For 12 crystals of three elements I computed the minimum direct gaps with PW91 in Quantum ESPRESSO. The table gives the results. Before these calculations, the structures were relaxed with PBEsol. I list the mean atomic mass for reference. It comes from the formula, not from the calculations.

```json
[
  {"crystal": "YSc3O6", "structure": "R3", "minimum direct gap (eV)": 4.400, "mean atomic mass (u)": 32.0},
  {"crystal": "YScO3", "structure": "P6_3/mmc", "minimum direct gap (eV)": 3.279, "mean atomic mass (u)": 36.4},
  {"crystal": "Sc3In2N5", "structure": "I4/mmm", "minimum direct gap (eV)": 0.601, "mean atomic mass (u)": 43.5},
  {"crystal": "GaInO3", "structure": "R3", "minimum direct gap (eV)": 1.838, "mean atomic mass (u)": 46.5},
  {"crystal": "LuGaO3", "structure": "R3", "minimum direct gap (eV)": 3.489, "mean atomic mass (u)": 58.5},
  {"crystal": "NbAgS3", "structure": "R3c", "minimum direct gap (eV)": 0.474, "mean atomic mass (u)": 59.4},
  {"crystal": "HfSnO4", "structure": "Pnc2", "minimum direct gap (eV)": 3.105, "mean atomic mass (u)": 60.2},
  {"crystal": "MgZnSe2", "structure": "P3m1", "minimum direct gap (eV)": 1.654, "mean atomic mass (u)": 61.9},
  {"crystal": "LuYO3", "structure": "P-3m1", "minimum direct gap (eV)": 4.547, "mean atomic mass (u)": 62.4},
  {"crystal": "HfNF", "structure": "half-Heusler", "minimum direct gap (eV)": 4.234, "mean atomic mass (u)": 70.5},
  {"crystal": "Hf2SN2", "structure": "Immm", "minimum direct gap (eV)": 2.108, "mean atomic mass (u)": 83.4},
  {"crystal": "Bi2SeO2", "structure": "I4/mmm", "minimum direct gap (eV)": 1.511, "mean atomic mass (u)": 105.8}
]
```

The minimum direct gap and the mean atomic mass do not appear to be related in any clear way here. Of all entries, LuYO3 shows the largest minimum direct gap, at 4.547 eV, while the smallest minimum direct gap belongs to NbAgS3, at 0.474 eV. The mean minimum direct gap is 4.075 eV for the 3 crystals that contain yttrium and 2.113 eV for the remaining ones.